### Crystals that contain gallium compared by effective electron mass and minimum direct gap

For 6 crystals that contain gallium, the effective electron mass and minimum direct gap listed here come from calculations with LDA, carried out in FLEUR. These calculations started from structures already relaxed with PBEsol. Unlike the other columns, the mean atomic mass needs no calculation of this kind, since it comes straight from the formula.

| crystal | structure | electron mass (mₑ) | minimum direct gap (eV) | mean atomic mass (u) |
|---|---|---|---|---|
| ScGaN2 | R-3m | 0.49 | 2.786 | 36 |
| GaBN2 | P3m1 | 0.40 | 3.392 | 27 |
| Y2Ga3N5 | R-3m | 0.33 | 1.638 | 46 |
| ScAl2Ga3N6 | P31m | 0.24 | 2.765 | 33 |
| Ga2CdS4 | spinel | 0.10 | 1.484 | 54 |
| Ga3As2P | P3m1 | 0.04 | 0.626 | 65 |

- At one end of the range stands GaBN2, whose minimum direct gap of 3.392 eV is the largest here. At the other end is Ga3As2P, with 0.626 eV.
- There is a general trend linking the two properties. Crystals whose mean atomic mass is higher mostly have a minimum direct gap that is smaller.
- The comparison between ScGaN2 and ScAl2Ga3N6 breaks the pattern. The mean atomic mass is 36 u for ScGaN2 and 33 u for ScAl2Ga3N6, but the minimum direct gap of ScGaN2, 2.786 eV, is larger than the 2.765 eV found for ScAl2Ga3N6.